### Effective electron mass, minimum direct gap and effective hole mass in a set of crystals that contain sulfur

This entry holds the effective electron mass, minimum direct gap and effective hole mass of 8 crystals that contain sulfur, as calculated with PBEsol in CP2K 2026.2. Structural relaxation was done beforehand with PBE+D3(BJ).

| crystal | electron mass (mₑ) | minimum direct gap (eV) | hole mass (mₑ) |
|---|---|---|---|
| PtSnS4 (C2/m) | 0.908 | 1.10 | 0.466 |
| Sn5Se2S8 (P-3m1) | 0.343 | 1.12 | 0.430 |
| Hf5Se2S8 (P-3m1) | 0.504 | 1.33 | 0.305 |
| ZrHfS4 (P-3m1) | 0.584 | 1.40 | 0.630 |
| Zr2Hf2SnS10 (P-3m1) | 0.529 | 1.42 | 0.670 |
| WMo2S6 (P3m1) | 0.590 | 1.58 | 0.657 |
| MoS2 (R3m) | 0.603 | 1.80 | 0.650 |
| WSeS (R3m) | 0.471 | 1.80 | 0.683 |

Zr2Hf2SnS10 and WSeS have nearly the same effective hole mass (0.670 mₑ and 0.683 mₑ), but their minimum direct gaps differ clearly, 1.42 eV against 1.80 eV. On the whole, the minimum direct gap rises with the effective hole mass: where the effective hole mass is larger, the minimum direct gap is mostly larger too. For PtSnS4 and Hf5Se2S8 the order is different: PtSnS4 has the larger effective hole mass (0.466 mₑ versus 0.305 mₑ), while its minimum direct gap (1.10 eV) is smaller than that of Hf5Se2S8 (1.33 eV).